**A table of density of states near the Fermi level, density and volume per atom for crystals of three elements**

We used VASP with r2SCAN-L to calculate the density of states near the Fermi level, density and volume per atom of 7 crystals of three elements, and the table summarizes what came out. The mean atomic mass needs no calculation, as it follows from the formula alone.

| crystal | DOS within 0.2 eV of the Fermi level (states/eV per atom) | density (g/cm³) | mean atomic mass (u) | volume per atom (Å³) |
|---|---|---|---|---|
| ZrHf2N2 (R3m) | 0.318 | 11.236 | 95 | 14.1 |
| AlWSe4 (Cmmm) | 0.688 | 6.452 | 88 | 22.6 |
| TaAlN (P4/nmm) | 0.412 | 9.318 | 74 | 13.2 |
| HfTi2N (Cmmm) | 0.451 | 8.075 | 72 | 14.8 |
| LuWO4 (Cmmm) | 0.445 | 9.217 | 70 | 12.7 |
| Sc3AlCu2 (P4/mmm) | 0.632 | 4.505 | 48 | 17.8 |
| B5As4N (R3m) | 0.029 | 4.952 | 37 | 12.3 |

The density and the mean atomic mass broadly rise together: a higher density usually comes with a higher mean atomic mass. LuWO4 and AlWSe4 run against this tendency. Although the density of LuWO4 is higher, 9.217 g/cm³ as against 6.452 g/cm³, its mean atomic mass (70 u) is lower than that of AlWSe4 (88 u). AlWSe4 has heavier atoms than LuWO4, yet it is less dense. The reason is the volume per atom, 22.6 Å³ for AlWSe4 against 12.7 Å³ for LuWO4, because density is the mean atomic mass divided by that volume. The highest density in the table belongs to ZrHf2N2, at 11.236 g/cm³, while Sc3AlCu2 has the lowest, at 4.505 g/cm³.